Consider the 8 films that contain tellurium in the table below, whose ionisation energy, minimum direct gap and surface energy have been obtained from HSE06 calculations run in the unnamed code.

| crystal | crystal structure | film | ionisation energy (eV) | minimum direct gap (eV) | surface energy (J/m²) |
|---|---|---|---|---|---|
| Sc6TeO12(10-11) | R-3 | 11.8 Å | 7.19 | 4.8 | 1.45 |
| Zn2BeTeSe2(11-20) | P3m1 | 9.9 Å | 6.11 | 2.9 | 0.37 |
| MgZnTe2(110) | I-42d | 20.0 Å | 6.02 | 2.8 | 0.31 |
| Sc2TeS2(010) | Immm | 10.1 Å | 5.98 | 2.2 | 0.35 |
| Al2CuAgTe4(100) | I-42m | 12.1 Å | 5.64 | 1.4 | 0.73 |
| Sn2Te5(100) | C2/m | 11.7 Å | 4.98 | 1.3 | 0.05 |
| Ga2GeTe(110) | I-42d | 16.8 Å | 4.93 | 1.2 | 0.57 |
| LaBiTeO2(100) | I4mm | 6.1 Å | 4.76 | 0.7 | 0.88 |

Here the minimum direct gap and the ionisation energy put the crystals in one and the same order, without exception. The ionisation energy is highest for Sc6TeO12(10-11), at 7.19 eV, and lowest for LaBiTeO2(100), at 4.76 eV.